# Computed density and lattice parameter a for a set of crystals of space group P2_1/m that contain carbon

The following table holds results for 9 crystals of space group P2_1/m that contain carbon, namely their density and lattice parameter a. These were computed with SevenNet-0 in SevenNet.

```
crystal     density (g/cm³)  a (Å)
Li2SiSnCO7             3.20  5.186
NbVC                   6.68  4.765
ZrTa2C3               11.47  5.587
Na2SiSnCO7             3.17  5.374
ZrHfCN                 9.86  5.671
LaCN2Cl                4.38  5.368
LaCBrN2                4.99  5.421
K2SiSnCO7              2.98  5.673
Ta3VC4                12.41  5.405
```

The values in the table do not show any clear tendency linking the lattice parameter a with the density. The lattice parameter a ranges from 4.765 Å for NbVC to 5.673 Å for K2SiSnCO7.